**Crystals that contain lead: calculated band gap on the k-point mesh and maximum atomic spin moment**

The band gap on the k-point mesh and maximum atomic spin moment shown here for 6 crystals that contain lead were not measured but calculated, with r2SCAN as implemented in VASP. The calculations used structures that had previously been relaxed with PBE+U. A gap below 0.1 eV counts as zero.

```
crystal           gap on the k-point mesh (eV)  max. spin moment of an atom (μB)
Y3VPbO8 (Cmcm)                            2.35                               0.0
Ni3PbTeO8 (Fdd2)                          0.21                               0.9
V2PbF8 (I4/mmm)                           1.77                               1.9
CaMn2PbO6 (Amm2)                          0.00                               2.9
La3CoPbO8 (Cmcm)                          0.38                               3.0
MnPbF4 (I4_1/a)                           3.83                               4.6
```

Within this set of crystals, the maximum atomic spin moment and the band gap on the k-point mesh showed no clear connection.